## Table of electron affinity and minimum direct gap for films that contain phosphorus

The electron affinity and minimum direct gap of 14 films that contain phosphorus follow. They were calculated with VASP, using PBE+D3(BJ). The atomic positions and cells were relaxed with PBEsol before this step.

```
crystal	crystal structure	film	electron affinity (eV)	minimum direct gap (eV)
NaZnP(100)	P4/nmm	8.0 Å	2.890	0.7
Na3AlP2(001)	Ibam	6.7 Å	3.047	1.0
AlIn2Sb2P(010)	Cm	4.4 Å	3.594	1.6
AlInAsP(11-20)	P3m1	8.1 Å	3.828	1.7
Al2SbP(11-20)	P3m1	8.2 Å	3.836	1.3
Ga2In3As2P3(11-20)	R3m	8.2 Å	3.898	1.3
InP(110)	zinc blende	12.5 Å	4.034	1.1
Ga5As3P2(11-20)	R3m	7.9 Å	4.036	1.6
In2AsP(110)	–	9 Å, P at the surface	4.162	0.9
Ga2PN(11-20)	R3m	7.0 Å	4.237	1.1
Al2GaP3(010)	Imm2	11.6 Å	4.293	1.8
Cd2PCl(11-20)	P3m1	8.6 Å	4.364	0.9
AgAsPI(110)	Pmm2	5.5 Å	4.381	0.4
BP(110)	zinc blende	9.6 Å	5.081	1.5
```

No consistent relation between the minimum direct gap and the electron affinity appears in this set. BP(110) has the largest electron affinity in the table, 5.081 eV. NaZnP(100) has the smallest electron affinity, 2.890 eV.